This page collects band gap and effective hole mass for 6 crystals that contain hydrogen. All values come from HSE06+D3(BJ) calculations in VASP 6.6.1. A relaxation with r2SCAN+D3(BJ) provides the crystal structures for these calculations.

| crystal | structure | band gap (eV) | hole mass (mₑ) |
|---|---|---|---|
| Te2H16C11 | P-1 | 1.050 | 1.09 |
| H16Se2C11 | P-1 | 2.276 | 1.84 |
| H16C11S2 | P-1 | 2.652 | 2.05 |
| H2C4SN | P2_1/c | 3.773 | 2.33 |
| HgH3CSO3 | C2/c | 4.332 | 1.06 |
| BaP2H4O4 | Ccce | 6.536 | 1.47 |

For effective hole mass, the values run between 1.06 mₑ for HgH3CSO3 and 2.33 mₑ for H2C4SN. Across the table, effective hole mass and band gap vary without a clear pattern between them.

These results say nothing about whether every crystal here can actually be made. Some exist only on paper.